We consider here 10 crystals that contain sodium, whose density and mean nearest-neighbour distance were computed with SevenNet-l3i5 in SevenNet 0.13.0 and are listed in the table that follows. The column giving the mean atomic mass is derived from the formula, not from the calculations.

<table>
<tr><th>crystal</th><th>structure</th><th>density (g/cm³)</th><th>mean nearest-neighbour distance (Å)</th><th>mean atomic mass (u)</th></tr>
<tr><td>NaBiO2</td><td>R-3m</td><td>7.1</td><td>2.464</td><td>65.99</td></tr>
<tr><td>NaLi2F3</td><td>P-3m1</td><td>2.6</td><td>2.123</td><td>15.64</td></tr>
<tr><td>NaLiTe2</td><td>P6_3/mmc</td><td>4.1</td><td>3.005</td><td>71.28</td></tr>
<tr><td>Na2Nb2Se3O3</td><td>R3</td><td>4.6</td><td>2.287</td><td>51.67</td></tr>
<tr><td>Na5Br4Cl</td><td>I4/mmm</td><td>2.9</td><td>2.931</td><td>47.00</td></tr>
<tr><td>RbNaF2</td><td>P4/mmm</td><td>3.1</td><td>2.688</td><td>36.61</td></tr>
<tr><td>NaSb</td><td>P2_1/c</td><td>3.9</td><td>3.084</td><td>72.38</td></tr>
<tr><td>NaCu2</td><td>P6/mmm</td><td>5.3</td><td>2.627</td><td>50.03</td></tr>
<tr><td>BaNaSrLiH6</td><td>F-43m</td><td>3.3</td><td>2.125</td><td>26.09</td></tr>
<tr><td>NaScZr2O6</td><td>I-42m</td><td>4.4</td><td>2.175</td><td>34.64</td></tr>
</table>

A higher mean atomic mass tends to accompany a larger mean nearest-neighbour distance in this table. Compare NaBiO2 with Na5Br4Cl: the mean atomic mass is higher for NaBiO2 (65.99 u, against 47.00 u), whereas the mean nearest-neighbour distance is smaller (2.464 Å, against 2.931 Å).

Likewise, Na2Nb2Se3O3 has a higher mean atomic mass than RbNaF2 (51.67 u and 36.61 u respectively), but the mean nearest-neighbour distance of Na2Nb2Se3O3, at 2.287 Å, is smaller than that of RbNaF2, at 2.688 Å. No crystal in the table exceeds NaSb in mean nearest-neighbour distance (3.084 Å), and none falls below NaLi2F3 (2.123 Å).